### Table of band gaps, crystals that contain aluminium

For 10 crystals that contain aluminium, band gaps were calculated with r2SCAN, using VASP. The results are tabulated below. All structures were relaxed with PBE+D3(BJ) before these calculations. The mass column is derived from the formula alone.

```
crystal      structure  mean atomic mass (u)  band gap (eV)
AlGa2InSe4        P3m1                 74.64          1.127
Al3Ga3Sb2N4       Amm2                 49.14          0.000
AlBAs2           P-6m2                 46.91          0.000
Al3B5As8            Pm                 45.90          0.000
Al4SeS3           P3m1                 35.38          1.585
Al2SbAsO8         P222                 31.55          3.048
AlPS4            P-42c                 31.03          2.787
ScAl2N3          P-3m1                 23.49          2.362
AlB3PN3             Cm                 16.55          1.516
AlB5N6           P-62m                 13.76          4.428
```

A larger band gap generally goes with a lower mean atomic mass, though not in every case. An exception: Al2SbAsO8 has a larger band gap than AlB3PN3 (3.048 eV, 1.516 eV), while its mean atomic mass of 31.55 u is higher than the 16.55 u of AlB3PN3.